### Computed volume per atom, density and band gap for crystals that contain sodium

The table below lists the volume per atom, density and band gap of 14 crystals that contain sodium, which I calculated with PBE in VASP.

| crystal | structure | volume per atom (Å³) | density (g/cm³) | band gap (eV) |
|---|---|---|---|---|
| NaRhO2 | Fd-3m | 11.106 | 5.902 | 1.277 |
| NaLiPtH4 | I-4m2 | 11.607 | 4.681 | 2.180 |
| NaF | CsCl type | 11.714 | 2.976 | 5.663 |
| NaLaTi4Pb2O12 | P-42m | 12.165 | 6.550 | 1.754 |
| BaNaSrLiH6 | F-43m | 13.278 | 3.263 | 1.961 |
| NaCrN2 | I-42d | 13.523 | 3.162 | 0.000 |
| CsNa2BO3 | Pmmn | 15.034 | 3.750 | 3.256 |
| NaNbBi2O6 | P4mm | 15.124 | 6.915 | 1.463 |
| RbNa3F4 | Imma | 16.815 | 2.845 | 4.763 |
| CsKNaScF6 | Pmmm | 17.243 | 3.409 | 4.729 |
| NaLiCl2 | P4/mmm | 20.361 | 2.056 | 5.428 |
| Na4BrCl3 | I4/mmm | 24.096 | 2.397 | 4.708 |
| NaYSe2 | R-3m | 26.036 | 4.302 | 1.874 |
| NaAgBr2 | P3m1 | 26.150 | 4.614 | 1.699 |

The density and the band gap mostly move in opposite directions in this table: a higher density usually goes with a smaller band gap. The tendency does not hold for NaLiPtH4 and NaCrN2. The density of NaLiPtH4 is higher (4.681 g/cm³, against 3.162 g/cm³ for NaCrN2). Its band gap is larger (2.180 eV, against 0.000 eV). The mean density is 5.779 g/cm³ among the 4 crystals that contain oxygen and 3.370 g/cm³ among the others.